**Elemental crystals: density and volume per atom**

The following table gives the density and volume per atom of 20 elemental crystals. The values are results of revPBE+D3(BJ) calculations carried out in VASP 6.6.1.

```json
[
  {"crystal": "I (I4/mmm)", "density (g/cm³)": 5.85, "volume per atom (Å³)": 36.04},
  {"crystal": "Cl (Cmce)", "density (g/cm³)": 2.13, "volume per atom (Å³)": 27.60},
  {"crystal": "Al (C2/m)", "density (g/cm³)": 2.91, "volume per atom (Å³)": 15.42},
  {"crystal": "Ti (fcc)", "density (g/cm³)": 4.99, "volume per atom (Å³)": 15.92},
  {"crystal": "W (bcc)", "density (g/cm³)": 19.49, "volume per atom (Å³)": 15.66},
  {"crystal": "Ti (bcc)", "density (g/cm³)": 5.04, "volume per atom (Å³)": 15.77},
  {"crystal": "Sb (fcc)", "density (g/cm³)": 8.02, "volume per atom (Å³)": 25.21},
  {"crystal": "Sb (hcp)", "density (g/cm³)": 8.06, "volume per atom (Å³)": 25.09},
  {"crystal": "Sb (R-3m)", "density (g/cm³)": 7.02, "volume per atom (Å³)": 28.82},
  {"crystal": "Sn (I4/mmm)", "density (g/cm³)": 7.57, "volume per atom (Å³)": 26.04},
  {"crystal": "Ir (fcc)", "density (g/cm³)": 22.77, "volume per atom (Å³)": 14.02},
  {"crystal": "Mo (bcc)", "density (g/cm³)": 10.54, "volume per atom (Å³)": 15.12},
  {"crystal": "W (fcc)", "density (g/cm³)": 19.14, "volume per atom (Å³)": 15.95},
  {"crystal": "Sb (Pm-3m)", "density (g/cm³)": 7.17, "volume per atom (Å³)": 28.21},
  {"crystal": "Al (fcc)", "density (g/cm³)": 2.91, "volume per atom (Å³)": 15.41},
  {"crystal": "V (bcc)", "density (g/cm³)": 6.76, "volume per atom (Å³)": 12.52},
  {"crystal": "Si (P6/mmm)", "density (g/cm³)": 3.33, "volume per atom (Å³)": 14.01},
  {"crystal": "Tc (fcc)", "density (g/cm³)": 11.54, "volume per atom (Å³)": 13.96},
  {"crystal": "Pd (hcp)", "density (g/cm³)": 12.20, "volume per atom (Å³)": 14.49},
  {"crystal": "Al (bcc)", "density (g/cm³)": 2.86, "volume per atom (Å³)": 15.69}
]
```

Whether the density is high or low tells little about the volume per atom of these crystals. Density is the ratio of the mean atomic mass to the volume per atom. In units of u and Å³, this ratio times 1.6605 gives the density in g/cm³. Averaged over the 4 crystals that contain antimony, the volume per atom is 26.83 Å³, against 17.73 Å³ for the others. Of the crystals in the table, I has the largest volume per atom, at 36.04 Å³, and V the smallest, at 12.52 Å³.